Calculated density of states near the Fermi level, work function and maximum atomic spin moment for films with (0001) faces

The table lists density of states near the Fermi level, work function and maximum atomic spin moment for 10 films with (0001) faces, all calculated with PBE in VASP 6.6.1.

```json
[
  {"crystal": "TbY2(0001)", "crystal structure": "–", "film": "9 Å, Y at the surface", "DOS within 0.2 eV of the Fermi level (states/eV per atom)": 3.1, "work function (eV)": 3.5, "max. spin moment of an atom (μB)": 5.86},
  {"crystal": "LaSm2(0001)", "crystal structure": "–", "film": "9 Å, Sm at the surface", "DOS within 0.2 eV of the Fermi level (states/eV per atom)": 5.5, "work function (eV)": 2.9, "max. spin moment of an atom (μB)": 5.74},
  {"crystal": "Fe2Ni9Pt(0001)", "crystal structure": "P-3m1", "film": "6.2 Å", "DOS within 0.2 eV of the Fermi level (states/eV per atom)": 1.3, "work function (eV)": 5.0, "max. spin moment of an atom (μB)": 3.08},
  {"crystal": "Fe3Ni2(0001)", "crystal structure": "–", "film": "8 Å, Fe at the surface", "DOS within 0.2 eV of the Fermi level (states/eV per atom)": 1.4, "work function (eV)": 3.8, "max. spin moment of an atom (μB)": 3.06},
  {"crystal": "Fe3Co2(0001)", "crystal structure": "–", "film": "8 Å, Co at the surface", "DOS within 0.2 eV of the Fermi level (states/eV per atom)": 0.9, "work function (eV)": 4.3, "max. spin moment of an atom (μB)": 2.62},
  {"crystal": "Mn3Ge(0001)", "crystal structure": "P6_3/mmc", "film": "8.3 Å", "DOS within 0.2 eV of the Fermi level (states/eV per atom)": 1.2, "work function (eV)": 4.5, "max. spin moment of an atom (μB)": 2.49},
  {"crystal": "FeCo2(0001)", "crystal structure": "–", "film": "12 Å, Co at the surface", "DOS within 0.2 eV of the Fermi level (states/eV per atom)": 1.3, "work function (eV)": 4.9, "max. spin moment of an atom (μB)": 2.46},
  {"crystal": "Co3Ir2(0001)", "crystal structure": "–", "film": "10 Å, Ir at the surface", "DOS within 0.2 eV of the Fermi level (states/eV per atom)": 1.1, "work function (eV)": 5.4, "max. spin moment of an atom (μB)": 1.76},
  {"crystal": "Co(0001)", "crystal structure": "–", "film": "12 Å, Co at the surface", "DOS within 0.2 eV of the Fermi level (states/eV per atom)": 0.9, "work function (eV)": 4.9, "max. spin moment of an atom (μB)": 1.73},
  {"crystal": "Al2Co3(0001)", "crystal structure": "–", "film": "10 Å, Al at the surface", "DOS within 0.2 eV of the Fermi level (states/eV per atom)": 0.9, "work function (eV)": 4.0, "max. spin moment of an atom (μB)": 1.65}
]
```

Range of maximum atomic spin moment: from 1.65 μB for Al2Co3(0001) up to 5.86 μB for TbY2(0001). The maximum atomic spin moment broadly follows the density of states near the Fermi level: a higher density of states near the Fermi level usually comes with a larger maximum atomic spin moment. Compare FeCo2(0001) with Fe3Co2(0001): FeCo2(0001) has the higher density of states near the Fermi level (1.3 states/eV per atom against 0.9 states/eV per atom) but the smaller maximum atomic spin moment (2.46 μB against 2.62 μB).